# Mean nearest-neighbour distance, elastic constant C13 and Poisson's ratio of crystals that contain cadmium

This record gives calculated mean nearest-neighbour distance, elastic constant C13 and Poisson's ratio for 18 crystals that contain cadmium. The calculations were run in VASP with PBEsol.

<table>
<tr><th>crystal</th><th>structure</th><th>mean nearest-neighbour distance (Å)</th><th>C13 (GPa)</th><th>Poisson's ratio</th></tr>
<tr><td>ZnCdCu2O4</td><td>P4/mmm</td><td>2.18</td><td>149.26</td><td>0.38</td></tr>
<tr><td>Ga3InCd2O8</td><td>R-3m</td><td>2.05</td><td>112.84</td><td>0.35</td></tr>
<tr><td>Zn3CdO4</td><td>P3m1</td><td>1.99</td><td>102.84</td><td>0.39</td></tr>
<tr><td>CdSiP2</td><td>I-42d</td><td>2.33</td><td>66.78</td><td>0.29</td></tr>
<tr><td>Zn2CdHgSe2S2</td><td>P3m1</td><td>2.41</td><td>42.43</td><td>0.35</td></tr>
<tr><td>Be3Cd3Se5S</td><td>P3m1</td><td>2.32</td><td>41.27</td><td>0.33</td></tr>
<tr><td>CdAg2SnTe4</td><td>I-42m</td><td>2.75</td><td>39.33</td><td>0.36</td></tr>
<tr><td>Zn3CdSe4</td><td>P3m1</td><td>2.46</td><td>38.32</td><td>0.33</td></tr>
<tr><td>Cd2HgSe3</td><td>P3m1</td><td>2.64</td><td>37.43</td><td>0.37</td></tr>
<tr><td>MgZnCd2Se4</td><td>R3m</td><td>2.54</td><td>36.71</td><td>0.35</td></tr>
<tr><td>Zn3CdTe2Se2</td><td>P3m1</td><td>2.54</td><td>32.65</td><td>0.33</td></tr>
<tr><td>AlGaCdSe4</td><td>I-4</td><td>2.44</td><td>31.16</td><td>0.27</td></tr>
<tr><td>CaCd2As2</td><td>P-3m1</td><td>2.76</td><td>30.82</td><td>0.26</td></tr>
<tr><td>Cd5HgTe4Se2</td><td>P3m1</td><td>2.73</td><td>30.78</td><td>0.36</td></tr>
<tr><td>HgCdTe2</td><td>P6_3mc</td><td>2.82</td><td>27.99</td><td>0.35</td></tr>
<tr><td>HgCdTe2</td><td>P3m1</td><td>2.82</td><td>27.56</td><td>0.35</td></tr>
<tr><td>CdHg5Te6</td><td>P31m</td><td>2.82</td><td>27.31</td><td>0.35</td></tr>
<tr><td>In2CdTe4</td><td>I-4</td><td>2.81</td><td>21.01</td><td>0.27</td></tr>
</table>

A larger mean nearest-neighbour distance mostly went together with a lower elastic constant C13. CdAg2SnTe4 and AlGaCdSe4 went against this trend. CdAg2SnTe4 had the larger mean nearest-neighbour distance of the two (2.75 Å against 2.44 Å), yet its elastic constant C13 was higher: 39.33 GPa against 31.16 GPa. Averaged over the 3 crystals that contain oxygen, the elastic constant C13 was 121.65 GPa. For the rest it was 35.44 GPa.